## Lattice parameter a, bulk modulus and density of crystals with the zinc-blende structure

Each row is one of 12 crystals with the zinc-blende structure. The lattice parameter a, bulk modulus and density come from calculations with r2SCAN+rVV10. The program was VASP 6.6.1.

| crystal | a (Å) | bulk modulus (GPa) | density (g/cm³) |
|---|---|---|---|
| SiC | 4.351 | 229 | 3.2 |
| BN | 3.611 | 394 | 3.5 |
| SiGe | 5.531 | 88 | 4.0 |
| CdS | 5.859 | 63 | 4.8 |
| BAs | 4.780 | 144 | 5.2 |
| ZrC | 5.082 | 154 | 5.2 |
| CdSe | 6.115 | 54 | 5.6 |
| InAs | 6.086 | 60 | 5.6 |
| GeC | 4.562 | 198 | 5.8 |
| GaN | 4.497 | 195 | 6.1 |
| SnC | 5.040 | 140 | 6.8 |
| InN | 4.992 | 142 | 6.9 |

The highest bulk modulus belongs to BN, with 394 GPa. The lowest bulk modulus belongs to CdSe, with 54 GPa. Compare the bulk modulus with the lattice parameter a. In most cases the crystal whose bulk modulus is higher has the smaller lattice parameter a. ZrC is an exception. Its bulk modulus is higher than that of InN (154 GPa against 142 GPa). Yet its lattice parameter a is larger: 5.082 Å against 4.992 Å. Going down a group gives a clean trend here: SiC 229 GPa, GeC 198 GPa, SnC 140 GPa. The bulk modulus decreases each time. The mean bulk modulus is 244 GPa for the 3 crystals that contain nitrogen, and 126 GPa for the rest.